Table of formation energy and density for crystals of three elements

The table lists the formation energy and density of 8 crystals of three elements, calculated with AM05+SOC in VASP.

```
crystal     structure  formation energy (eV/atom)  density (g/cm³)
MgZnSn   half-Heusler                      -0.092              5.4
MgCuSn   half-Heusler                      -0.167              5.9
MgAgSn   half-Heusler                      -0.167              6.2
MgAuSn   half-Heusler                      -0.454              8.6
Al2PtMo        P4/mmm                      -0.548             10.0
Al2PtRu        P4/mmm                      -0.905             10.8
HfPtSi   half-Heusler                      -1.034             12.2
Al2PtW         P4/mmm                      -0.395             12.5
```

A higher formation energy mostly goes with a lower density in this table. Al2PtW goes against this tendency. Its formation energy is higher than that of Al2PtMo (-0.395 eV/atom against -0.548 eV/atom), yet its density, 12.5 g/cm³, is higher than the 10.0 g/cm³ of Al2PtMo. Al2PtW has the highest density in the table, 12.5 g/cm³, and MgZnSn the lowest, 5.4 g/cm³. Grouping the crystals helps here: the 4 that contain platinum have a mean density of 11.4 g/cm³, the rest a mean of 6.5 g/cm³.